Here are 10 crystals that contain silicon with their minimum direct gaps, calculated with vdW-DF-cx using SIESTA. For the geometries, I used structures relaxed with PBE. Keep in mind that the mean atomic mass comes from the formula, not from the calculations.

```
crystal,structure,mean atomic mass (u),minimum direct gap (eV)
SiC,P6_3mc,20,3.31
MgSiN2,I-42d,20,3.68
Mg2TiSiO6,Cm,22,2.12
Ti3Si3N8,P-6,24,2.07
SiGeO4,C222_1,27,4.14
SiGeO4,P6_3,27,4.25
Y2Si2O7,C2/m,31,4.82
Zr3Si3N8,P-6,34,2.09
Si2Ge,C2/m,43,0.56
Hf3Si3N8,P-6,52,2.24
```

In terms of minimum direct gap, the range runs from 0.56 eV for Si2Ge up to 4.82 eV for Y2Si2O7. Between the mean atomic mass and the minimum direct gap there is no clear connection in these results.